Below are the calculated density and maximum atomic spin moment of 19 crystals that contain oxygen. All values were obtained with PBEsol in Quantum ESPRESSO.

| crystal | structure | density (g/cm³) | max. spin moment of an atom (μB) |
|---|---|---|---|
| CrSb2O6 | P-31m | 6.202 | 2.84 |
| Sr4Fe4O11 | Cmmm | 5.668 | 2.79 |
| Li8VO6 | R-3 | 2.789 | 0.80 |
| MnAgO2 | P6_3/mmc | 7.165 | 2.06 |
| SrMnO3 | I4/mcm | 5.910 | 2.20 |
| NbVO4 | P-42_1m | 5.349 | 1.28 |
| BaSc2FeO6 | R-3 | 4.838 | 1.60 |
| RhWMo2O8 | Cmm2 | 7.695 | 0.28 |
| Ti3VO8 | C2/m | 4.407 | 0.67 |
| LiCrO2 | R-3m | 4.345 | 2.40 |
| CrO2 | Pbcn | 5.074 | 1.72 |
| VMn3Ag2O8 | R-3m | 6.035 | 2.58 |
| BaFe2PbO6 | P4/mmm | 7.949 | 2.72 |
| VPb2BiO6 | P4/mmm | 9.095 | 0.70 |
| Mn2O3 | Ia-3 | 5.077 | 3.28 |
| NbVIr2O8 | Pm | 8.500 | 0.92 |
| Cu2SeSO8 | Amm2 | 4.418 | 0.64 |
| Ba2LaRuO6 | R-3 | 6.581 | 1.50 |
| NiMoPb2O6 | Fm-3m | 9.100 | 1.59 |

Within this set, the density does not follow the maximum atomic spin moment in any clear way. Mn2O3 shows the largest maximum atomic spin moment, 3.28 μB, while RhWMo2O8 shows the smallest maximum atomic spin moment, 0.28 μB. Crystals that contain manganese, 4 in number, average a maximum atomic spin moment of 2.53 μB. The rest average 1.50 μB.